For 9 crystals that contain magnesium, volume per atom and density were calculated with MACE-MPA-0, using MACE. The table gives the results. Mean atomic masses come from the formulas, not from the calculations. These results say nothing about whether each crystal can be made. A few exist only on paper.

```json
[
  {"crystal": "LiMgN", "structure": "Pnma", "volume per atom (Å³)": 10.623, "density (g/cm³)": 2.358, "mean atomic mass (u)": 15.08},
  {"crystal": "Li2Mg2AsP", "structure": "P-4m2", "volume per atom (Å³)": 18.966, "density (g/cm³)": 2.457, "mean atomic mass (u)": 28.06},
  {"crystal": "MgSiN2", "structure": "I-42d", "volume per atom (Å³)": 10.821, "density (g/cm³)": 3.085, "mean atomic mass (u)": 20.10},
  {"crystal": "Mg7CdO8", "structure": "P3m1", "volume per atom (Å³)": 12.663, "density (g/cm³)": 3.365, "mean atomic mass (u)": 25.66},
  {"crystal": "LiMg6AlO8", "structure": "P4/mmm", "volume per atom (Å³)": 9.382, "density (g/cm³)": 3.404, "mean atomic mass (u)": 19.23},
  {"crystal": "MgAg2SiS4", "structure": "Aem2", "volume per atom (Å³)": 22.248, "density (g/cm³)": 3.698, "mean atomic mass (u)": 49.55},
  {"crystal": "Mg3Zn2GeO6", "structure": "P3m1", "volume per atom (Å³)": 12.934, "density (g/cm³)": 3.983, "mean atomic mass (u)": 31.02},
  {"crystal": "ErMg", "structure": "CsCl type", "volume per atom (Å³)": 26.657, "density (g/cm³)": 5.967, "mean atomic mass (u)": 95.78},
  {"crystal": "MgAu3", "structure": "P6_3/mmc", "volume per atom (Å³)": 17.870, "density (g/cm³)": 14.292, "mean atomic mass (u)": 153.80}
]
```

ErMg has the largest volume per atom in the table, 26.657 Å³. LiMg6AlO8 has the smallest, 9.382 Å³. Mostly, the mean atomic mass is higher in crystals whose volume per atom is larger. Against the trend, MgAg2SiS4 has a larger volume per atom than MgAu3, 22.248 Å³ against 17.870 Å³, and a mean atomic mass that is lower, 49.55 u against 153.80 u. Of the crystals listed, 3 contain oxygen. For them the volume per atom averages 11.660 Å³. The remaining crystals average 17.864 Å³.